Here you will find 9 films with (11-20) faces together with their band gap, ionisation energy and electron affinity. Every value comes from a PBEsol calculation run in Quantum ESPRESSO.

\begin{tabular}{lrrrrr}
\hline
crystal & crystal structure & film & band gap (eV) & ionisation energy (eV) & electron affinity (eV) \\
\hline
LiAlO2(11-20) & R-3m & 8.4 Å & 3.5 & 5.853 & 2.310 \\
InAgGe2O6(11-20) & R-3 & 7.8 Å & 1.0 & 6.430 & 5.431 \\
MgZnCd3Te5(11-20) & R3m & 9.0 Å & 1.7 & 5.379 & 3.719 \\
SiGe2Sn(11-20) & P3m1 & 6.2 Å, H-capped & 1.8 & 5.007 & 3.195 \\
In3Sb2As(11-20) & P3m1 & 4.5 Å & 1.2 & 4.922 & 3.741 \\
LaOF(11-20) & R-3m & 6.0 Å & 3.4 & 4.561 & 1.152 \\
Zn4CdTe2Se3(11-20) & R3m & 6.2 Å & 1.8 & 5.490 & 3.734 \\
MgCdSe2(11-20) & R3m & 4.3 Å & 2.4 & 6.088 & 3.662 \\
In3Sb2P(11-20) & P3m1 & 6.7 Å & 0.3 & 4.829 & 4.517 \\
\hline
\end{tabular}

We see no clear connection between electron affinity and ionisation energy across these crystals. The highest ionisation energy in this set belongs to InAgGe2O6(11-20) (6.430 eV). The lowest belongs to LaOF(11-20) (4.561 eV).